## Maximum zone-centre phonon frequency without LO shift, static permittivity and birefringence for a set of crystals that contain lithium

For 6 crystals that contain lithium, maximum zone-centre phonon frequency without LO shift, static permittivity and birefringence were computed at the r2SCAN level using the unnamed code and are summarized in the table.

| crystal | max. phonon at Γ, no LO shift (cm⁻¹) | static relative permittivity | birefringence, extraordinary less ordinary index |
|---|---|---|---|
| Li2SiF6 (P321) | 802.9 | 6.1 | −0.01 |
| Li2GeF6 (P321) | 646.9 | 6.3 | −0.01 |
| Li2SnF6 (P321) | 593.8 | 6.7 | −0.02 |
| Li2PbF6 (P321) | 539.0 | 7.7 | −0.04 |
| Li2HfF6 (P-31m) | 590.6 | 8.5 | 0.01 |
| LiNbO3 (R3c) | 888.9 | 34.3 | −0.06 |

Maximum zone-centre phonon frequency without LO shift and birefringence show no systematic correlation here. Maximum zone-centre phonon frequency without LO shift is almost the same for Li2SnF6 and Li2HfF6 (593.8 cm⁻¹, 590.6 cm⁻¹), whereas their birefringence values are -0.02 and 0.01. Along the series Li2SiF6 802.9 cm⁻¹, Li2GeF6 646.9 cm⁻¹, Li2SnF6 593.8 cm⁻¹, Li2PbF6 539.0 cm⁻¹, the maximum zone-centre phonon frequency without LO shift decreases at each step down the group.